Calculated change in volume per atom, substitution energy and distance to the site's neighbours of point defects in crystals that contain lithium

The change in volume per atom, substitution energy and distance to the site's neighbours of 15 point defects in crystals that contain lithium appear in the table that follows. They come from calculations with r2SCAN, carried out in the unnamed code.

\begin{tabular}{lrrrrr}
\hline
crystal & crystal structure & defect & change in volume (\%) & substitution energy (eV) & mean distance to neighbours (Å) \\
\hline
Li4Co3OF8 & Cm & Mn-doped, cell of 48 atoms & 0.0 & -1.156 & 2.026 \\
LiO & P6\_3/mmc & Fe-doped, cell of 72 atoms & 0.7 & 3.017 & 2.031 \\
LiTi2O4 & Imm2 & H-doped, cell of 35 atoms & 0.2 & 5.340 & 2.078 \\
Li3N & P6/mmm & C-doped, cell of 32 atoms & 2.7 & 3.951 & 2.114 \\
LiNbO3 & R3c & Te-doped, cell of 40 atoms & 4.9 & 8.731 & 2.152 \\
LiInO & P4/mmm & N-doped, cell of 24 atoms & 1.0 & 4.513 & 2.176 \\
NaLiNb2O6 & R3 & F-doped, cell of 40 atoms & 0.5 & 0.050 & 2.241 \\
Li2O & antifluorite & As-doped, cell of 48 atoms & 7.4 & 8.108 & 2.315 \\
LiRuBi2O6 & P2\_1/c & Sn-doped, cell of 40 atoms & -0.1 & -0.832 & 2.362 \\
LiRh2Si2 & P4/mbm & In-doped, cell of 30 atoms & 2.5 & 0.968 & 2.711 \\
CaLiSn & P-6m2 & Zn-doped, cell of 36 atoms & -0.7 & -0.025 & 2.776 \\
LiPd2Sn & Heusler & Au-doped, cell of 32 atoms & 1.2 & 1.058 & 2.776 \\
Li7Sn2 & Cmmm & Cd-doped, cell of 36 atoms & 0.5 & 1.612 & 3.091 \\
Li2Mg & Cmcm & Pb-doped, cell of 36 atoms & -0.9 & -1.414 & 3.127 \\
Ac4LiHgGe2 & R-3m & Zn-doped, cell of 32 atoms & -0.7 & 0.415 & 3.287 \\
\hline
\end{tabular}

The highest substitution energy in the table belongs to Te-doped LiNbO3, at 8.731 eV, and the lowest to Pb-doped Li2Mg, at -1.414 eV. As a general tendency, where the change in volume per atom is larger, the substitution energy is higher too. Compare In-doped LiRh2Si2 with H-doped LiTi2O4. The change in volume per atom of In-doped LiRh2Si2 is larger (2.5 % against 0.2 %), while its substitution energy is lower (0.968 eV against 5.340 eV). The defects considered carry no charge, and the energies assume that atoms are exchanged with the pure elements.